For 13 crystals that contain germanium, the elastic constant C13, mean nearest-neighbour distance and estimated Vickers hardness were calculated with SevenNet-0 using SevenNet, and the results are collected in the table below.

\begin{tabular}{lrrr}
\hline
crystal & C13 (GPa) & mean nearest-neighbour distance (Å) & estimated Vickers hardness (GPa) \\
\hline
GeSn (wurtzite) & 32.90 & 2.687 & 1.8 \\
SiGe9 (R3m) & 38.44 & 2.464 & 2.4 \\
SiGe3 (P-4m2) & 43.89 & 2.446 & 3.6 \\
Si2Ge3Sn (I-4m2) & 45.53 & 2.470 & 2.9 \\
Si4GeSn3 (R3) & 45.73 & 2.515 & 2.2 \\
Si4GeSn2 (R3m) & 46.61 & 2.464 & 2.5 \\
Si9Ge (R3m) & 56.33 & 2.368 & 6.9 \\
Si8Ge5C (R3m) & 56.91 & 2.307 & 5.0 \\
Ge3Sn3N8 (P-6) & 66.76 & 1.915 & 7.1 \\
Si7GeC8 (P3m1) & 93.08 & 1.902 & 18.1 \\
Ge3Sn3N8 (R-3m) & 95.08 & 2.060 & 12.3 \\
Ge2SnN4 (R3m) & 101.12 & 2.004 & 12.9 \\
SiGe4SnN8 (R3m) & 115.34 & 1.921 & 17.5 \\
\hline
\end{tabular}

The elastic constant C13 and the estimated Vickers hardness broadly move together: crystals with a higher elastic constant C13 mostly show a higher estimated Vickers hardness. Si4GeSn3 and SiGe3 go against this tendency. Si4GeSn3 has the higher elastic constant C13 (45.73 GPa against 43.89 GPa), yet its estimated Vickers hardness is lower (2.2 GPa against 3.6 GPa). The highest elastic constant C13 in the table belongs to SiGe4SnN8, at 115.34 GPa, and the lowest to GeSn, at 32.90 GPa. The 4 crystals that contain nitrogen have a mean elastic constant C13 of 94.58 GPa, compared with 51.05 GPa for the rest.